**Films that contain germanium: surface energy and mean nearest-neighbour distance**

Here we compare 16 films that contain germanium. For each, the table gives the surface energy and mean nearest-neighbour distance. These were calculated with PET-OMat-S, using UPET.

<table>
<tr><th>crystal</th><th>crystal structure</th><th>film</th><th>surface energy (J/m²)</th><th>mean nearest-neighbour distance (Å)</th></tr>
<tr><td>Ge2N2O(110)</td><td>Cmc2_1</td><td>4.9 Å</td><td>1.262</td><td>1.7710</td></tr>
<tr><td>MgGeN2(11-20)</td><td>P3m1</td><td>6.5 Å</td><td>1.098</td><td>1.8616</td></tr>
<tr><td>Si2GeC(010)</td><td>Cm</td><td>3.4 Å</td><td>0.788</td><td>1.9422</td></tr>
<tr><td>Cu2GeS3(010)</td><td>Imm2</td><td>11.0 Å</td><td>0.275</td><td>2.2300</td></tr>
<tr><td>Ni2SiGe(001)</td><td>P2_1</td><td>9.2 Å</td><td>0.736</td><td>2.3098</td></tr>
<tr><td>CoCuGe2(100)</td><td>Pmn2_1</td><td>5.3 Å</td><td>1.255</td><td>2.3411</td></tr>
<tr><td>NiGe(100)</td><td>Pnma</td><td>7.9 Å</td><td>1.632</td><td>2.3746</td></tr>
<tr><td>NiPdSiGe(010)</td><td>Pmc2_1</td><td>18.2 Å</td><td>1.283</td><td>2.3783</td></tr>
<tr><td>NiRuGe2(010)</td><td>Pmn2_1</td><td>5.6 Å</td><td>1.968</td><td>2.4269</td></tr>
<tr><td>Hf2CoCuGe2(11-20)</td><td>R3m</td><td>6.2 Å</td><td>1.826</td><td>2.4677</td></tr>
<tr><td>PdGe(010)</td><td>Pnma</td><td>7.2 Å</td><td>0.964</td><td>2.4895</td></tr>
<tr><td>TaSiGe(010)</td><td>Fdd2</td><td>8.7 Å</td><td>1.686</td><td>2.5943</td></tr>
<tr><td>Ge2TeSe(010)</td><td>Cm</td><td>10.1 Å</td><td>0.326</td><td>2.6192</td></tr>
<tr><td>Ta2GeTe(010)</td><td>Imm2</td><td>7.2 Å</td><td>1.466</td><td>2.6511</td></tr>
<tr><td>SrGe2(11-20)</td><td>CdI2 type</td><td>6.3 Å</td><td>0.597</td><td>2.8362</td></tr>
<tr><td>CaMgGe(110)</td><td>half-Heusler</td><td>14.4 Å</td><td>0.674</td><td>2.8673</td></tr>
</table>

The surface energy is highest for NiRuGe2(010) (1.968 J/m²). It is lowest for Cu2GeS3(010) (0.275 J/m²). The mean nearest-neighbour distance and the surface energy show no clear relation in this table.